We calculated the mean nearest-neighbour distance and density of 7 crystals that contain germanium. The method was SCAN0, and the program was VASP. The results are in the table. Unlike the other columns, the mean atomic mass was not computed. It was derived from the formula.

| crystal | mean nearest-neighbour distance (Å) | mean atomic mass (u) | density (g/cm³) |
|---|---|---|---|
| Be2SiGeAs4 (I-4) | 2.2746 | 52.30 | 4.6 |
| CdGeP2 (I-42d) | 2.3778 | 61.75 | 4.6 |
| Be2SiGeP4 (I-4) | 2.1885 | 30.33 | 3.0 |
| CdGeAs2 (I-42d) | 2.4739 | 83.72 | 5.6 |
| Be2SiGeAs2P2 (P1) | 2.2105 | 41.32 | 3.9 |
| Li2GeTe3 (Imm2) | 2.6027 | 78.22 | 4.4 |
| CdGeN2 (I-42d) | 1.9510 | 53.26 | 6.9 |

A larger mean nearest-neighbour distance generally went with a higher mean atomic mass. This was a tendency, not a strict rule. An exception appeared with Be2SiGeAs2P2. Its mean nearest-neighbour distance of 2.2105 Å exceeded the 1.9510 Å of CdGeN2. Its mean atomic mass of 41.32 u was nonetheless lower than that of CdGeN2, which was 53.26 u. The mean nearest-neighbour distance was largest for Li2GeTe3 (2.6027 Å) and smallest for CdGeN2 (1.9510 Å). We followed one group downward: CdGeN2 1.9510 Å, CdGeP2 2.3778 Å, CdGeAs2 2.4739 Å. The mean nearest-neighbour distance grew at each step.